Calculations with MACE-MPA-0, performed in MACE, provide the surface energy and mean nearest-neighbour distance of 6 films with (111) faces that contain ruthenium, which are shown in the table.

```json
[
  {"crystal": "NbRu3(111)", "crystal structure": "Cu3Au type", "film": "6.7 Å", "surface energy (J/m²)": 2.29, "mean nearest-neighbour distance (Å)": 2.706},
  {"crystal": "Ru(111)", "crystal structure": "fcc", "film": "6.5 Å", "surface energy (J/m²)": 2.42, "mean nearest-neighbour distance (Å)": 2.662},
  {"crystal": "Ru3Sb(111)", "crystal structure": "Cu3Au type", "film": "4.5 Å", "surface energy (J/m²)": 1.25, "mean nearest-neighbour distance (Å)": 2.633},
  {"crystal": "PdRu3(111)", "crystal structure": "Cu3Au type", "film": "4.4 Å", "surface energy (J/m²)": 1.91, "mean nearest-neighbour distance (Å)": 2.591},
  {"crystal": "RuGe2(111)", "crystal structure": "fluorite", "film": "10.2 Å", "surface energy (J/m²)": 0.58, "mean nearest-neighbour distance (Å)": 2.516},
  {"crystal": "Ru2P(111)", "crystal structure": "antifluorite", "film": "15.8 Å", "surface energy (J/m²)": 1.67, "mean nearest-neighbour distance (Å)": 2.391}
]
```

Of all the entries, Ru2P(111) shows the smallest mean nearest-neighbour distance and NbRu3(111) the largest, with values of 2.391 Å and 2.706 Å respectively. Crystals with a higher surface energy tend to have a larger mean nearest-neighbour distance as well, although the relation is not strict. The comparison of Ru(111) with NbRu3(111) runs against this pattern. Although Ru(111) has a higher surface energy (2.42 J/m² versus 2.29 J/m²), its mean nearest-neighbour distance of 2.662 Å is smaller than that of NbRu3(111) (2.706 Å).